Below are the band gap, ionisation energy and electron affinity of 7 films that contain phosphorus. All values come from calculations with PBE in GPAW.

\begin{tabular}{lrrrrr}
\hline
crystal & crystal structure & film & band gap (eV) & ionisation energy (eV) & electron affinity (eV) \\
\hline
AlIn4P5(100) & I-4 & 18.5 Å & 1.02 & 4.41 & 3.393 \\
GaAlP2(11-20) & P3m1 & 7.7 Å & 1.79 & 5.73 & 3.938 \\
Al2SbP(010) & Cm & 6.2 Å & 0.21 & 5.24 & 5.030 \\
Al3As2P(010) & Imm2 & 6.0 Å & 0.49 & 5.41 & 4.929 \\
Al2AsP(11-20) & R3m & 11.9 Å & 1.12 & 5.48 & 4.360 \\
Al3GaAs3P(010) & Cm & 10.0 Å & 0.88 & 5.20 & 4.318 \\
Ge15P2N18(0001) & – & 8 Å, P at the surface & 0.96 & 5.73 & 4.772 \\
\hline
\end{tabular}

Where the electron affinity is larger, the band gap is usually smaller. Compare GaAlP2(11-20) and AlIn4P5(100). Although the electron affinity of GaAlP2(11-20) is larger (3.938 eV against 3.393 eV), its band gap (1.79 eV) is larger than the 1.02 eV of AlIn4P5(100). The band gap ranges from 0.21 eV for Al2SbP(010) to 1.79 eV for GaAlP2(11-20).